Here you will find 9 films that contain gallium, each with its band gap and mean nearest-neighbour distance as calculated in GPAW at the PBEsol level.

\begin{tabular}{lrrrr}
\hline
crystal & crystal structure & film & band gap (eV) & mean nearest-neighbour distance (Å) \\
\hline
Ga3Pt2(0001) & P-3m1 & 10.4 Å & 0.000 & 2.57 \\
Li2GaRh(110) & F-43m & 4.2 Å & 0.000 & 2.51 \\
LiGaGe(11-20) & P6\_3mc & 4.2 Å & 0.189 & 2.54 \\
Ga4Pt(110) & Ccce & 5.0 Å & 0.000 & 2.56 \\
Al2GaAs3(100) & I-4m2 & 10.0 Å & 0.685 & 2.45 \\
GaMoAs(100) & I4mm & 8.2 Å & 0.000 & 2.61 \\
TiGa(101) & P4/mmm & 9.1 Å & 0.000 & 2.74 \\
GaInSbAs(11-20) & R3m & 6.5 Å & 0.166 & 2.55 \\
HfTa2Ga2Si2Ge2(001) & – & 13 Å, Ga at the surface & 0.000 & 2.63 \\
\hline
\end{tabular}

TiGa(101) has the largest mean nearest-neighbour distance in the table, at 2.74 Å, and Al2GaAs3(100) the smallest, at 2.45 Å. In general, where the band gap is larger, the mean nearest-neighbour distance is smaller, with some exceptions. It does not hold for GaInSbAs(11-20) and Li2GaRh(110). Here the crystal with the larger band gap, GaInSbAs(11-20) (0.166 eV against 0.000 eV), is also the one whose mean nearest-neighbour distance is larger (2.55 Å against 2.51 Å).